Calculated density, volume per atom and density of states near the Fermi level of crystals that contain gallium

For 9 crystals that contain gallium, we calculated the density, volume per atom and density of states near the Fermi level with PBE, using SIESTA 5.4.2, and the results are collected in the table below.

| crystal | structure | density (g/cm³) | volume per atom (Å³) | DOS within 0.2 eV of the Fermi level (states/eV per atom) |
|---|---|---|---|---|
| Ga4Ge3 | C2/m | 5.73 | 20.56 | 0.411 |
| Be4GaRe | F-43m | 8.08 | 10.00 | 0.544 |
| Zn6GaBi | R-3m | 7.63 | 18.26 | 0.325 |
| Zn4GaRe | F-43m | 9.86 | 14.53 | 0.681 |
| CaZrGa2Pb2 | Amm2 | 7.38 | 25.69 | 0.548 |
| Ga4As3N | Cmmm | 6.05 | 17.76 | 0.458 |
| GaCd3N | Pm-3m | 6.97 | 20.07 | 0.609 |
| Ga4AsN3 | R3m | 5.65 | 14.55 | 0.124 |
| Mg4GaRe | F-43m | 5.20 | 18.79 | 1.001 |

The highest density of states near the Fermi level in the table belongs to Mg4GaRe (1.001 states/eV per atom), and the lowest belongs to Ga4AsN3 (0.124 states/eV per atom). Within this table, the density and the density of states near the Fermi level show no clear relation to each other. The 3 crystals that contain rhenium have a mean density of states near the Fermi level of 0.742 states/eV per atom, while the others average 0.412 states/eV per atom.